**Table: elastic constant C12 and lattice thermal conductivity at 300 K of crystals of space group I-4m2 that contain sulfur**

Calculated values of elastic constant C12 and lattice thermal conductivity at 300 K for 9 crystals of space group I-4m2 that contain sulfur are given below. All runs used PET-MAD-S 1.6 in UPET 0.3.1.

```json
[
  {"crystal": "Cd3SeS2", "C12 (GPa)": 36.48, "lattice thermal conductivity at 300 K (W/(m K))": 7},
  {"crystal": "MgHg4S5", "C12 (GPa)": 36.28, "lattice thermal conductivity at 300 K (W/(m K))": 1},
  {"crystal": "Cd2HgSeS2", "C12 (GPa)": 34.76, "lattice thermal conductivity at 300 K (W/(m K))": 1},
  {"crystal": "Zn3Cd2SeS4", "C12 (GPa)": 33.69, "lattice thermal conductivity at 300 K (W/(m K))": 5},
  {"crystal": "MgZn4S5", "C12 (GPa)": 33.08, "lattice thermal conductivity at 300 K (W/(m K))": 19},
  {"crystal": "MgZn2SeS2", "C12 (GPa)": 29.73, "lattice thermal conductivity at 300 K (W/(m K))": 15},
  {"crystal": "Zn3Be2SeS4", "C12 (GPa)": 29.67, "lattice thermal conductivity at 300 K (W/(m K))": 25},
  {"crystal": "Mg2Zn3SeS4", "C12 (GPa)": 29.40, "lattice thermal conductivity at 300 K (W/(m K))": 15},
  {"crystal": "Mg3SeS2", "C12 (GPa)": 28.43, "lattice thermal conductivity at 300 K (W/(m K))": 18}
]
```

The table showed a tendency for the elastic constant C12 to be lower in crystals whose lattice thermal conductivity at 300 K was higher. MgZn4S5 and Mg2Zn3SeS4 were one exception. Although MgZn4S5 had the higher lattice thermal conductivity at 300 K (19 W/(m K), against 15 W/(m K) for Mg2Zn3SeS4), its elastic constant C12 of 33.08 GPa was higher than the 29.40 GPa of Mg2Zn3SeS4. The highest elastic constant C12 in the table was found for Cd3SeS2, at 36.48 GPa. The lowest elastic constant C12 was that of Mg3SeS2, at 28.43 GPa.